## Crystals of space group P4mm that contain oxygen, minimum direct gaps

I calculated the minimum direct gaps of 9 crystals of space group P4mm that contain oxygen with HSEsol in VASP, and the table below lists the results. The geometries come from an earlier relaxation with PBE. The mean atomic mass is determined by the formula and is not a computed result.

```
crystal     mean atomic mass (u)  minimum direct gap (eV)
SnPbO3                      74.8                    3.301
TiSnPb2O6                   67.7                    3.243
KLaTaBiO6                   66.4                    2.805
WMoO6                       47.0                    1.137
BaTiO3                      46.6                    3.758
HfPbO3                      86.7                    3.637
Ba3HfTi2O9                  55.3                    3.301
Ba2ZrTiO6                   51.0                    3.840
PbTiO3                      60.6                    3.816
```

In this set the minimum direct gap is smallest for WMoO6 (1.137 eV) and largest for Ba2ZrTiO6 (3.840 eV). I see no clear relation between the minimum direct gap and the mean atomic mass in this table. The 5 crystals that contain titanium have a mean minimum direct gap of 3.592 eV, the others one of 2.720 eV.